For 7 point defects in crystals that contain cadmium, the table gives change in volume per atom, maximum gap near the Fermi level and maximum atomic spin moment as calculated with r2SCAN in VASP.

```json
[
  {"crystal": "Al4CdO7", "crystal structure": "C2/c", "defect": "6.25% Hg", "change in volume (%)": 2.19, "max. gap near the Fermi level (eV)": 2.707, "max. spin moment of an atom (μB)": 0.2},
  {"crystal": "Ga2CdSe4", "crystal structure": "I-4", "defect": "Ge-doped, cell of 35 atoms", "change in volume (%)": 0.50, "max. gap near the Fermi level (eV)": 1.260, "max. spin moment of an atom (μB)": 0.2},
  {"crystal": "MgCdC2O6", "crystal structure": "R-3", "defect": "Li-doped, cell of 40 atoms", "change in volume (%)": 0.27, "max. gap near the Fermi level (eV)": 4.280, "max. spin moment of an atom (μB)": 0.1},
  {"crystal": "Cr2CdS4", "crystal structure": "spinel", "defect": "6.25% P", "change in volume (%)": -0.02, "max. gap near the Fermi level (eV)": 0.758, "max. spin moment of an atom (μB)": 3.1},
  {"crystal": "Al2CdSe4", "crystal structure": "I-4", "defect": "Au-doped, cell of 35 atoms", "change in volume (%)": -0.50, "max. gap near the Fermi level (eV)": 1.657, "max. spin moment of an atom (μB)": 0.2},
  {"crystal": "Mg2ZnCd3O6", "crystal structure": "Cm", "defect": "Ag-doped, cell of 24 atoms", "change in volume (%)": -1.34, "max. gap near the Fermi level (eV)": 0.376, "max. spin moment of an atom (μB)": 0.3},
  {"crystal": "CdS", "crystal structure": "I-4m2", "defect": "25% Mn, +2% biaxial strain in the (001) plane", "change in volume (%)": -3.62, "max. gap near the Fermi level (eV)": 1.047, "max. spin moment of an atom (μB)": 4.4}
]
```

The change in volume per atom ranges from -3.62 % for CdS with 25% Mn to 2.19 % for Al4CdO7 with 6.25% Hg. A larger maximum atomic spin moment tends to go with a smaller change in volume per atom. Against this tendency, Al4CdO7 with 6.25% Hg has a larger maximum atomic spin moment than Li-doped MgCdC2O6 (0.2 μB against 0.1 μB) and yet a larger change in volume per atom (2.19 % against 0.27 %).